The table lists the mean nearest-neighbour distance, Drude plasma energy and product of resistivity and mean free path of 6 crystals of three elements, all calculated with PBE in VASP.

```
crystal   structure  mean nearest-neighbour distance (Å)  Drude plasma energy (eV)  resistivity × mean free path (×10⁻¹⁶ Ω m²)
ZrTiB4         Immm                                2.014                      3.97                                       22.60
Sc2Si2B      I4/mmm                                2.211                      3.73                                       16.71
LuOs2Si2     I4/mmm                                2.549                      4.69                                       11.70
CaInAu2     Heusler                                3.058                      6.44                                       11.67
TiAl2Co        R-3m                                2.570                      4.03                                        8.63
CoNi2Pt         R3m                                2.511                      6.15                                        5.91
```

ZrTiB4 has the smallest mean nearest-neighbour distance of the set and CaInAu2 the largest, with 2.014 Å and 3.058 Å. As a rule, the crystals with the larger mean nearest-neighbour distance also show the higher Drude plasma energy. One exception involves TiAl2Co and CoNi2Pt. Although TiAl2Co has the larger mean nearest-neighbour distance, with 2.570 Å against 2.511 Å, its Drude plasma energy of 4.03 eV is lower than that of CoNi2Pt, 6.15 eV. The mean nearest-neighbour distance hardly separates LuOs2Si2 from CoNi2Pt, at 2.549 Å and 2.511 Å, while the Drude plasma energy does, at 4.69 eV and 6.15 eV.